## Effective hole mass and minimum direct gap calculated for sheets that contain sulfur

The following table contains calculated values of effective hole mass and minimum direct gap for 7 sheets that contain sulfur. The calculations were carried out in VASP with optB86b-vdW. A different method, PBE+D3(BJ), had been used to relax the crystal structures before these calculations were made.

```
crystal,form,hole mass (mₑ),minimum direct gap (eV)
MoS2,4 layers,0.7,1.54
Mo2Se3S,single layer,0.7,1.58
WMoSeS3,single layer,0.5,1.67
WSeS,single layer,0.5,1.79
SnS2,single layer,0.5,1.78
ZrS2,2 layers,0.3,1.62
HfS2,2 layers,0.3,1.99
```

As a rule, crystals with a larger effective hole mass are seen to have a smaller minimum direct gap, although there are exceptions. The trend does not hold everywhere. Compared with ZrS2, WSeS has a larger effective hole mass (0.5 mₑ against 0.3 mₑ), but its minimum direct gap is larger (1.79 eV against 1.62 eV). A mean minimum direct gap of 1.60 eV is found for the 3 crystals that contain molybdenum, and one of 1.79 eV for all the others.